The values in this table were calculated, not taken from elsewhere: formation energy, transverse speed of sound and longitudinal speed of sound for 19 crystals that contain oxygen, from MACE-MPA-0 runs in MACE.

| crystal | formation energy (eV/atom) | transverse speed of sound (km/s) | longitudinal speed of sound (km/s) |
|---|---|---|---|
| ScAlO3 (R3) | -3.349 | 4.98 | 9.08 |
| SiGe3O8 (P2/m) | -2.019 | 5.11 | 8.64 |
| ScInSi2O7 (C2/m) | -2.869 | 4.02 | 7.66 |
| ZrNb3O8 (Pmmm) | -2.779 | 3.47 | 7.41 |
| MgAs2O6 (P-42_1m) | -1.590 | 4.11 | 7.19 |
| ZnAl2Ga2CdO8 (Imm2) | -2.254 | 3.53 | 6.83 |
| Ba2NbAlO6 (Fm-3m) | -3.025 | 3.87 | 6.74 |
| Al2CdSO3 (R-3m) | -2.028 | 3.10 | 6.55 |
| BaHfAl2O6 (P4/mmm) | -2.970 | 3.55 | 6.48 |
| LiGeNO (Pca2_1) | -1.265 | 3.81 | 6.32 |
| Ba2ZrSnO6 (P4/mmm) | -2.856 | 3.60 | 6.23 |
| BaSc2HfO6 (Pmc2_1) | -3.427 | 3.08 | 5.96 |
| HfO2 (Pca2_1) | -3.709 | 3.18 | 5.79 |
| Zr3Si2O10 (C2/m) | -3.060 | 3.28 | 5.64 |
| Y2CuAgO4 (P-3m1) | -2.455 | 2.48 | 5.33 |
| Hf4Hg3SnO12 (Im-3) | -2.426 | 2.42 | 4.99 |
| Ba2SiGeO6 (P2_1) | -2.779 | 2.40 | 4.36 |
| ZrPb2O6 (P-3m1) | -1.726 | 2.30 | 4.10 |
| SiGe2SnO8 (P1) | -2.011 | 2.44 | 4.02 |

The lowest transverse speed of sound belonged to ZrPb2O6 (2.30 km/s) and the highest transverse speed of sound to SiGe3O8 (5.11 km/s). Crystals with a higher longitudinal speed of sound mostly had a higher transverse speed of sound as well. One exception was ZrNb3O8: its longitudinal speed of sound was higher than that of LiGeNO (7.41 km/s against 6.32 km/s), yet its transverse speed of sound was lower (3.47 km/s against 3.81 km/s).